Table of maximum atomic spin moments for crystals that contain manganese

Calculations with PBE in CP2K give the maximum atomic spin moments of the 20 crystals that contain manganese listed below. The crystal structures had been relaxed with PBEsol before these calculations. Mean atomic masses are given by the formula of each crystal and are not results of the calculations.

<table>
<tr><th>crystal</th><th>structure</th><th>max. spin moment of an atom (μB)</th><th>mean atomic mass (u)</th></tr>
<tr><td>Mn2Ni3Au3</td><td>P-4m2</td><td>4.083</td><td>110</td></tr>
<tr><td>MnPtSe2</td><td>Pmma</td><td>3.674</td><td>102</td></tr>
<tr><td>MnCd3</td><td>P4/mmm</td><td>4.227</td><td>98</td></tr>
<tr><td>MnZnTe2</td><td>P4/mmm</td><td>4.342</td><td>94</td></tr>
<tr><td>MnHg2S3</td><td>I-4m2</td><td>4.436</td><td>92</td></tr>
<tr><td>MnFeNi5Pt</td><td>Amm2</td><td>3.630</td><td>75</td></tr>
<tr><td>ZrMn2</td><td>P6_3/mmc</td><td>1.409</td><td>67</td></tr>
<tr><td>CaMnSeS</td><td>Cm</td><td>4.648</td><td>52</td></tr>
<tr><td>Ba2TiMnO6</td><td>P4/mmm</td><td>2.747</td><td>47</td></tr>
<tr><td>Mn2P</td><td>P-62m</td><td>2.885</td><td>47</td></tr>
<tr><td>MnAl3Ni4</td><td>Im-3m</td><td>3.561</td><td>46</td></tr>
<tr><td>Mn3ZnAl5Cu3</td><td>P4mm</td><td>2.735</td><td>46</td></tr>
<tr><td>Sr2MnSnO6</td><td>P4/mmm</td><td>2.967</td><td>44</td></tr>
<tr><td>MnSnO3</td><td>R3c</td><td>4.743</td><td>44</td></tr>
<tr><td>MnB</td><td>Pnma</td><td>1.999</td><td>33</td></tr>
<tr><td>MnNiO3</td><td>R-3</td><td>0.000</td><td>32</td></tr>
<tr><td>TiMnNi2O6</td><td>R3</td><td>2.568</td><td>32</td></tr>
<tr><td>LiMn3CrO8</td><td>P-1</td><td>2.900</td><td>27</td></tr>
<tr><td>NaMnPO4</td><td>Pnma</td><td>4.877</td><td>25</td></tr>
<tr><td>Na3MnPCO7</td><td>P2_1/m</td><td>4.858</td><td>21</td></tr>
</table>

In this table, the maximum atomic spin moment and the mean atomic mass show no clear relation. NaMnPO4 has the largest maximum atomic spin moment in the table, 4.877 μB, and MnNiO3 has the smallest, at 0.000 μB.